# Crystals that contain rubidium: maximum zone-centre phonon frequency without LO shift and mean nearest-neighbour distance

The maximum zone-centre phonon frequency without LO shift and mean nearest-neighbour distance of 19 crystals that contain rubidium were calculated with PET-OMAD-S. The program was UPET 0.3.1. The results are in the table.

```
crystal                    max. phonon at Γ, no LO shift (cm⁻¹)  mean nearest-neighbour distance (Å)
RbN3 (P4/mmm)                                            2132.0                                 1.66
Rb3VO8 (I-42m)                                            936.1                                 1.82
Rb2Hf2Au2PN3 (Fmm2)                                       784.9                                 2.21
RbBiO3 (cubic perovskite)                                 494.2                                 2.30
RbNbS3 (Amm2)                                             405.7                                 2.50
Rb3Lu2P3 (R-3m)                                           371.1                                 2.91
Rb2NbCl6 (Fm-3m)                                          327.5                                 2.65
Rb2TeCl6 (Fm-3m)                                          285.6                                 2.78
RbYS2 (R-3m)                                              265.4                                 2.88
Rb2Mg5Sn3 (I4/mmm)                                        260.9                                 3.10
RbAu3Se2 (P-3m1)                                          247.7                                 2.64
CsRbGeI3Br3 (C2)                                          196.4                                 2.87
Rb6BrCl5 (Cmmm)                                           157.2                                 3.38
RbCdSb (P4/nmm)                                           137.6                                 3.18
CsRbPbI5Br (Imm2)                                         130.9                                 3.15
RbCl (rock salt)                                          111.3                                 3.27
RbCl (CsCl type)                                           98.3                                 3.37
RbBr (CsCl type)                                           73.4                                 3.53
RbAu (CsCl type)                                           73.4                                 3.49
```

The mean nearest-neighbour distance ranges from 1.66 Å for RbN3 to 3.53 Å for RbBr. There is a trend. A higher maximum zone-centre phonon frequency without LO shift tends to go with a smaller mean nearest-neighbour distance. Compare Rb3Lu2P3 and RbAu3Se2. The maximum zone-centre phonon frequency without LO shift is higher for Rb3Lu2P3, 371.1 cm⁻¹ against 247.7 cm⁻¹. Still, the mean nearest-neighbour distance of Rb3Lu2P3 is larger, 2.91 Å against 2.64 Å.